Lattice parameter b and lattice parameter c of crystals of space group P2_1 that contain ruthenium

Each row gives lattice parameter b and lattice parameter c for one of 7 crystals of space group P2_1 that contain ruthenium. The numbers were calculated with PET-OMAD-S, using UPET.

```
crystal	b (Å)	c (Å)
GaRu2Bi	5.1011	5.0604
Ru2SiGe	4.7542	4.7663
PtRuSiGe	4.7995	4.8370
Al2CoRu	4.6810	4.6703
GaRu2P	4.7547	4.8140
PdRuSi2	4.7020	4.7120
RuMoGe2	4.8206	4.9159
```

The lattice parameter b and the lattice parameter c put the crystals in the same order, without exception. The largest lattice parameter c in the table belongs to GaRu2Bi, at 5.0604 Å. The smallest belongs to Al2CoRu, at 4.6703 Å.